We computed longitudinal speed of sound, Young's modulus and maximum zone-centre phonon frequency without LO shift with PET-OMAD-S in UPET for 13 crystals that contain yttrium, and the table gives the results.

| crystal | longitudinal speed of sound (km/s) | Young's modulus (GPa) | max. phonon at Γ, no LO shift (cm⁻¹) |
|---|---|---|---|
| YGa2N3 (I-4m2) | 5.83 | 89.6 | 636.6 |
| Cs2YAgI6 (P4/mmm) | 2.24 | 17.1 | 171.2 |
| Y2Sc2InN5 (I4/mmm) | 7.58 | 296.5 | 643.0 |
| YAlGaN3 (P3m1) | 7.07 | 192.9 | 658.3 |
| YSc2In3N6 (P3m1) | 6.76 | 252.3 | 605.2 |
| YSc2N3 (Immm) | 8.67 | 338.3 | 552.2 |
| YScInN3 (P3m1) | 6.94 | 248.2 | 599.0 |
| Y2InN3 (I4/mmm) | 6.64 | 255.3 | 556.0 |
| YRu2P2 (I4/mmm) | 6.26 | 254.4 | 449.7 |
| LiYZnP2 (Pmmm) | 5.51 | 111.0 | 456.6 |
| YSe (rock salt) | 4.25 | 65.5 | 207.7 |
| YSc6GaN8 (C2) | 8.68 | 326.6 | 670.7 |
| YGa (Cmcm) | 4.50 | 95.5 | 206.8 |

At one end of the longitudinal speed of sound range we find YSc6GaN8 with 8.68 km/s, and at the other end Cs2YAgI6 with 2.24 km/s. There is a clear tendency in the table for a higher longitudinal speed of sound to come with a higher Young's modulus. The tendency does not hold for YAlGaN3 compared with Y2InN3. Although the longitudinal speed of sound of YAlGaN3 is higher, at 7.07 km/s against 6.64 km/s, its Young's modulus of 192.9 GPa is lower than the 255.3 GPa of Y2InN3. Averaged over the 8 crystals that contain nitrogen, the longitudinal speed of sound is 7.27 km/s, compared with 4.55 km/s for the rest.